This table contains 12 crystals of space group I-4 with their formation energy and band gap, calculated with PBEsol in VASP. The mean atomic mass is not a calculated result. It follows from the chemical formula.

| crystal | formation energy (eV/atom) | mean atomic mass (u) | band gap (eV) |
|---|---|---|---|
| NaLaHfSnO6 | −2.7925 | 55.51 | 4.020 |
| HfZn4SiO8 | −2.1357 | 42.58 | 2.394 |
| K2BaGeO4 | −2.0399 | 44.02 | 2.837 |
| AgGeBO4 | −1.6244 | 36.47 | 1.564 |
| NaCuRe2O8 | −1.4390 | 48.91 | 1.992 |
| TiZnCdSe4 | −0.6679 | 77.36 | 0.760 |
| YScAg2H8 | −0.2716 | 29.81 | 0.811 |
| MgCu2SiTe4 | −0.2185 | 86.24 | 0.523 |
| Cu2HgSnTe4 | −0.1169 | 119.60 | 0.000 |
| Hg2GeSnP4 | 0.0148 | 89.55 | 0.000 |
| BeSe4S | 0.0333 | 59.49 | 0.000 |
| MgCdPb2N4 | 0.2894 | 75.89 | 0.000 |

Band gap and formation energy tend to move in opposite directions across the table. One exception: band gap is 2.837 eV for K2BaGeO4 and 2.394 eV for HfZn4SiO8, while formation energy is −2.0399 eV/atom for K2BaGeO4 and −2.1357 eV/atom for HfZn4SiO8, so the formation energy of K2BaGeO4 is higher despite its larger band gap. Mean band gap: 2.561 eV for the 5 crystals that contain oxygen, 0.299 eV for the rest.

Not all of these crystals are necessarily makeable. The calculations do not address this, and some crystals exist only on paper.